We take 16 crystals that contain chlorine and compare their density and formation energy, calculated with PET-OMAD-S using UPET.

| crystal | structure | density (g/cm³) | formation energy (eV/atom) |
|---|---|---|---|
| Sr2NCl | R-3m | 4.175 | -1.534 |
| Rb6BrCl5 | Cmmm | 3.538 | -1.916 |
| Cs2BrCl | P-3m1 | 3.632 | -1.948 |
| Cs2SnCl6 | Fm-3m | 3.581 | -1.589 |
| Cs3Sr2PbCl9 | P-3m1 | 3.431 | -2.061 |
| Na6CdCl8 | Fm-3m | 2.509 | -1.700 |
| Tl2BrCl | Fd-3m | 6.522 | -0.919 |
| Cs2Sn2Br3Cl3 | P-4m2 | 3.935 | -1.404 |
| Pt2NCl | P-4m2 | 12.172 | 0.314 |
| NaAgCl2 | P-3m1 | 3.976 | -1.121 |
| Sc3Ge2Cl | P-3m1 | 4.313 | -1.013 |
| Cs2SnPbBr3Cl3 | Cmmm | 4.229 | -1.436 |
| CsK3Pd2Cl8 | Fmmm | 2.905 | -1.416 |
| Cs2BrCl | R-3m | 3.631 | -1.948 |
| CaCl2 | fluorite | 2.538 | -2.424 |
| Rb2AgBiCl6 | Fm-3m | 3.878 | -1.330 |

The density spans from Na6CdCl8, at 2.509 g/cm³, to Pt2NCl, at 12.172 g/cm³. A higher density usually comes with a higher formation energy here, with some exceptions. The trend fails for Cs2BrCl (P-3m1) and CsK3Pd2Cl8. Cs2BrCl (P-3m1) leads in density, 3.632 g/cm³ to 2.905 g/cm³, and yet its formation energy of -1.948 eV/atom is lower than the -1.416 eV/atom of CsK3Pd2Cl8.

One limit of these calculations is that they do not show whether the crystals can be made. Some of them are purely on paper.